Each row is one of 8 films that contain oxygen, with its calculated ionisation energy, minimum direct gap and electron affinity. The method was HSEsol, and the program was VASP. Before these calculations, each structure was relaxed with PBE.

```
crystal           crystal structure                     film  ionisation energy (eV)  minimum direct gap (eV)  electron affinity (eV)
SrO(001)                          –  13 Å, Sr at the surface                    4.65                    3.546                    1.10
HfO2(001)                    rutile                    8.1 Å                    6.39                    4.680                    1.77
LaAlCu2O4(11-20)                  –   8 Å, Al at the surface                    6.36                    3.532                    2.86
MgO(110)                  rock salt                    4.5 Å                    5.50                    2.593                    2.91
Bi2SeO2(101)                 I4/mmm                    7.5 Å                    5.38                    2.576                    2.92
ZrTiO4(001)                    P2/c                    7.7 Å                    7.30                    3.986                    3.32
CaTi2O5(010)                   Pmmn                   17.6 Å                    7.84                    4.858                    3.39
LaInCu2O4(11-20)                  –   8 Å, In at the surface                    6.15                    2.707                    3.44
```

Crystals with a larger minimum direct gap tend to have a higher ionisation energy. Exceptions exist. Take SrO(001): its minimum direct gap, 3.546 eV, is larger than that of MgO(110), 2.593 eV. Yet its ionisation energy, 4.65 eV, is lower than that of MgO(110), 5.50 eV. SrO(001) and LaAlCu2O4(11-20) match in minimum direct gap (3.546 eV, 3.532 eV) but not in ionisation energy (4.65 eV, 6.36 eV). No crystal in the table exceeds CaTi2O5(010) in minimum direct gap, at 4.858 eV. None falls below Bi2SeO2(101), at 2.576 eV.